**The formation energy, maximum atomic spin moment, density of states near the Fermi level and degree of spin polarisation near the Fermi level of crystals of space group Cmmm**

We calculated the formation energy, maximum atomic spin moment, density of states near the Fermi level and degree of spin polarisation near the Fermi level for 13 crystals of space group Cmmm with PBEsol in VASP 6.6.1, and the results are listed below.

```json
[
  {"crystal": "CoRu7", "formation energy (eV/atom)": 0.53, "max. spin moment of an atom (μB)": 1.67, "DOS within 0.2 eV of the Fermi level (states/eV per atom)": 1.54, "degree of spin polarisation (%)": 0.51},
  {"crystal": "ZrHfCo4Ni4", "formation energy (eV/atom)": -0.10, "max. spin moment of an atom (μB)": 1.47, "DOS within 0.2 eV of the Fermi level (states/eV per atom)": 1.02, "degree of spin polarisation (%)": 50.92},
  {"crystal": "Fe2CoRh", "formation energy (eV/atom)": 0.01, "max. spin moment of an atom (μB)": 2.89, "DOS within 0.2 eV of the Fermi level (states/eV per atom)": 0.95, "degree of spin polarisation (%)": 61.60},
  {"crystal": "MnW", "formation energy (eV/atom)": 0.12, "max. spin moment of an atom (μB)": 1.44, "DOS within 0.2 eV of the Fermi level (states/eV per atom)": 0.88, "degree of spin polarisation (%)": 38.40},
  {"crystal": "Fe2CoIr", "formation energy (eV/atom)": 0.01, "max. spin moment of an atom (μB)": 2.63, "DOS within 0.2 eV of the Fermi level (states/eV per atom)": 0.85, "degree of spin polarisation (%)": 12.34},
  {"crystal": "Mn3Zn4Ni", "formation energy (eV/atom)": 0.02, "max. spin moment of an atom (μB)": 2.97, "DOS within 0.2 eV of the Fermi level (states/eV per atom)": 0.70, "degree of spin polarisation (%)": 44.80},
  {"crystal": "FeNiF4", "formation energy (eV/atom)": -1.76, "max. spin moment of an atom (μB)": 3.78, "DOS within 0.2 eV of the Fermi level (states/eV per atom)": 0.64, "degree of spin polarisation (%)": 100.00},
  {"crystal": "Fe2CoAg", "formation energy (eV/atom)": 0.26, "max. spin moment of an atom (μB)": 2.73, "DOS within 0.2 eV of the Fermi level (states/eV per atom)": 0.58, "degree of spin polarisation (%)": 47.31},
  {"crystal": "VSO", "formation energy (eV/atom)": -1.57, "max. spin moment of an atom (μB)": 1.20, "DOS within 0.2 eV of the Fermi level (states/eV per atom)": 0.54, "degree of spin polarisation (%)": 38.04},
  {"crystal": "BaFe3O4", "formation energy (eV/atom)": -1.41, "max. spin moment of an atom (μB)": 2.99, "DOS within 0.2 eV of the Fermi level (states/eV per atom)": 0.54, "degree of spin polarisation (%)": 80.64},
  {"crystal": "CrSiO4", "formation energy (eV/atom)": -2.36, "max. spin moment of an atom (μB)": 2.02, "DOS within 0.2 eV of the Fermi level (states/eV per atom)": 0.29, "degree of spin polarisation (%)": 100.00},
  {"crystal": "NaMnCl4", "formation energy (eV/atom)": -1.22, "max. spin moment of an atom (μB)": 3.64, "DOS within 0.2 eV of the Fermi level (states/eV per atom)": 0.25, "degree of spin polarisation (%)": 100.00},
  {"crystal": "NbCrO4", "formation energy (eV/atom)": -2.43, "max. spin moment of an atom (μB)": 2.68, "DOS within 0.2 eV of the Fermi level (states/eV per atom)": 0.19, "degree of spin polarisation (%)": 83.42}
]
```

As a general tendency, the density of states near the Fermi level is higher where the formation energy is higher. The trend is not followed by Fe2CoAg and ZrHfCo4Ni4. The formation energy of Fe2CoAg is higher (0.26 eV/atom, against -0.10 eV/atom for ZrHfCo4Ni4), while the density of states near the Fermi level of Fe2CoAg, at 0.58 states/eV per atom, is lower than the 1.02 states/eV per atom of ZrHfCo4Ni4.

Likewise, NaMnCl4 has a higher formation energy than FeNiF4 (-1.22 eV/atom and -1.76 eV/atom), and still its density of states near the Fermi level (0.25 states/eV per atom) is lower than that of FeNiF4 (0.64 states/eV per atom). The density of states near the Fermi level runs from 0.19 states/eV per atom for NbCrO4 up to 1.54 states/eV per atom for CoRu7.